# Calculated minimum direct gap, ionisation energy and mean nearest-neighbour distance for a set of films that contain indium

Calculations with PBEsol in VASP provided the minimum direct gap, ionisation energy and mean nearest-neighbour distance of the 8 films that contain indium collected in the following table.

\begin{tabular}{lrrrrr}
\hline
crystal & crystal structure & film & minimum direct gap (eV) & ionisation energy (eV) & mean nearest-neighbour distance (Å) \\
\hline
InAgS2(110) & I-42d & 8.2 Å & 1.2 & 5.8 & 2.43 \\
Al3Ga5In2N10(11-20) & – & 8 Å, In at the surface & 1.4 & 5.5 & 1.90 \\
InP(110) & – & 10 Å, P at the surface & 1.1 & 5.2 & 2.53 \\
In4SbPN2(100) & – & 8 Å, Sb at the surface & 1.0 & 5.1 & 2.24 \\
In2PN(110) & – & 8 Å, N at the surface & 0.3 & 4.9 & 2.26 \\
AlGaInBiSb4(100) & I-4 & 6.4 Å & 0.7 & 4.8 & 2.70 \\
GaIn2As3(010) & Imm2 & 12.6 Å & 0.5 & 4.8 & 2.52 \\
Sc4InN5(110) & I4/mmm & 6.8 Å & 0.9 & 3.9 & 2.19 \\
\hline
\end{tabular}

Of all the entries, InAgS2(110) shows the highest ionisation energy (5.8 eV), while Sc4InN5(110) shows the lowest ionisation energy (3.9 eV). Crystals with a higher ionisation energy generally have a larger minimum direct gap as well, although the relation is not strict. In2PN(110) and Sc4InN5(110) do not follow the tendency. The ionisation energy is 4.9 eV for In2PN(110) and 3.9 eV for Sc4InN5(110), so higher for In2PN(110), while the minimum direct gap of In2PN(110) (0.3 eV) is smaller than that of Sc4InN5(110) (0.9 eV).